A comparison of maximum gap near the Fermi level, change in volume per atom and substitution energy among point defects in crystals that contain germanium

The maximum gap near the Fermi level, change in volume per atom and substitution energy shown below for 10 point defects in crystals that contain germanium were calculated with r2SCAN, with every run done in VASP.

| crystal | crystal structure | defect | max. gap near the Fermi level (eV) | change in volume (%) | substitution energy (eV) |
|---|---|---|---|---|---|
| CdGeO3 | R-3c | Si-doped, cell of 40 atoms | 1.93 | -1.407 | -2.596 |
| MgGeAs2 | I-42d | Si-doped, cell of 32 atoms | 1.28 | -0.660 | -0.232 |
| Si9Ge | R3m | As-doped, cell of 40 atoms | 0.35 | 0.068 | 0.434 |
| Si5Ge3 | Pm | As-doped, cell of 32 atoms | 0.72 | 0.114 | 0.638 |
| GeC | P3m1 | N-doped, cell of 30 atoms | 2.02 | -0.080 | 0.661 |
| Ge2TeSe | R3m | Bi-doped, cell of 28 atoms | 0.40 | 0.866 | 1.047 |
| Si3Ge | Pmc2_1 | Sb-doped, cell of 32 atoms | 0.28 | 1.563 | 1.160 |
| SiGe | P3m1 | Sb-doped, cell of 24 atoms | 0.68 | 1.984 | 1.162 |
| Si3Ge3N8 | R3 | In-doped, cell of 28 atoms | 2.75 | 3.596 | 2.576 |
| Sr2GeS4 | P2_1/m | Pb-doped, cell of 28 atoms | 2.54 | 0.136 | 3.761 |

The substitution energy and the maximum gap near the Fermi level appear to vary independently here. The maximum gap near the Fermi level ranges from 0.28 eV for Sb-doped Si3Ge to 2.75 eV for In-doped Si3Ge3N8. All defects considered here are neutral. Their energies refer to exchanging atoms with the pure elements.